## A data brief on crystals of space group P4/nmm that contain sulfur: band gap, mean nearest-neighbour distance and formation energy

Listed here are 8 crystals of space group P4/nmm that contain sulfur together with their band gap, mean nearest-neighbour distance and formation energy. The values come from r2SCAN calculations run in the unnamed code. Mean atomic masses are derived from the formulas and are not outputs of the calculations.

| crystal | mean atomic mass (u) | band gap (eV) | mean nearest-neighbour distance (Å) | formation energy (eV/atom) |
|---|---|---|---|---|
| ZrSO | 46.4 | 1.189 | 2.3808 | -2.787 |
| LaAgSO | 73.7 | 1.773 | 2.5297 | -2.238 |
| LuS2 | 79.7 | 0.000 | 2.7498 | -1.833 |
| LaHS | 57.3 | 0.394 | 2.6555 | -1.809 |
| ZrS | 61.6 | 0.000 | 2.6197 | -1.690 |
| Cd2SeS | 84.0 | 0.196 | 2.7149 | -0.694 |
| In2SeS | 85.2 | 0.000 | 2.7923 | -0.547 |
| WS3 | 70.0 | 0.000 | 2.2139 | -0.167 |

In most cases, a crystal whose formation energy is higher has a smaller band gap. For Cd2SeS and LuS2, the relation is reversed. The formation energy of Cd2SeS is higher (-0.694 eV/atom against -1.833 eV/atom), but its band gap is larger (0.196 eV against 0.000 eV).